Calculated density and mean nearest-neighbour distance of crystals that contain tellurium

The density and mean nearest-neighbour distance of 12 crystals that contain tellurium appear in the table that follows. They come from calculations with PBEsol, carried out in VASP. We should add that the mean atomic mass comes from the formula of each crystal rather than from the calculations.

| crystal | structure | density (g/cm³) | mean atomic mass (u) | mean nearest-neighbour distance (Å) |
|---|---|---|---|---|
| CdPbTe2 | Fd-3m | 7.9 | 143.70 | 3.07 |
| MnPb2TeSe2 | P3m1 | 7.9 | 125.81 | 2.90 |
| Ca2ZrHfTe6 | P2_1/c | 6.2 | 111.55 | 2.90 |
| MgCd2Hg3Te6 | P3m1 | 6.5 | 134.71 | 2.81 |
| Mg3Te2S | Immm | 4.4 | 60.03 | 2.74 |
| Sc2Ge2Te3Se2 | Cm | 5.5 | 86.21 | 2.72 |
| Pd4Bi4Te3Se | R3 | 10.0 | 143.61 | 2.71 |
| Mn2ZnCdTe4 | Cm | 5.4 | 99.76 | 2.68 |
| Cd3HgTe3S | Pmm2 | 6.2 | 119.08 | 2.67 |
| Mg2Cd2Te2SeS | Pmm2 | 4.5 | 79.96 | 2.60 |
| Zn3CdTe2S2 | Cmm2 | 5.3 | 78.48 | 2.45 |
| Sr2FeTeO6 | C2/m | 4.9 | 45.47 | 2.02 |

Crystals with a higher mean atomic mass tend, on the whole, to have a higher density as well. Compare CdPbTe2 with Pd4Bi4Te3Se. The mean atomic mass of CdPbTe2 is higher (143.70 u against 143.61 u), while its density is lower (7.9 g/cm³ against 10.0 g/cm³). The lower density of CdPbTe2 compared with Pd4Bi4Te3Se, despite its heavier atoms, comes from its larger volume per atom, 30.08 Å³ against 23.92 Å³. Density is mean atomic mass over volume per atom, so nothing more is needed to explain it. Taking the 4 crystals that contain sulfur on their own, we find a mean density of 5.1 g/cm³. For the remainder the mean is 6.8 g/cm³. No crystal in the table exceeds the density of Pd4Bi4Te3Se, which is 10.0 g/cm³, and none falls below that of Mg3Te2S, which is 4.4 g/cm³.